The following table gives the calculated basal-plane Drude plasma energy, Debye temperature and basal-plane product of resistivity and mean free path for each of 14 crystals of space group P3m1. All values were obtained with PBEsol in the unnamed plane-wave code.

```
crystal,basal-plane Drude plasma energy (eV),elastic Debye temperature (K),basal-plane product of resistivity and mean free path (×10⁻¹⁶ Ω m²)
Hf2TiC2N,5.35,621.57,12.417
TiTaCN,3.39,606.54,21.856
TaWMoP3,4.22,491.68,13.919
TaNb2WC2,4.24,468.68,14.742
TaNbN,5.76,464.42,10.678
NbGaN2,3.58,445.57,15.728
Al3NiIrRu,4.62,439.61,13.095
AlCuIrRu,4.82,424.31,9.412
Cu2RhIr,6.07,393.14,6.825
TaGaN2,3.77,391.71,14.622
Ga2InAsN2,2.72,359.47,41.185
CuAgRhIr,6.01,337.38,6.764
HfNbSi,4.81,273.51,10.470
In3NiAg,5.66,248.10,14.821
```

In this table, the basal-plane Drude plasma energy and the Debye temperature show no clear relation to each other. The mean Debye temperature is 565.60 K among the 3 crystals that contain carbon and 388.08 K among the rest. The Debye temperature is highest for Hf2TiC2N, which reaches 621.57 K, and lowest for In3NiAg, which has 248.10 K.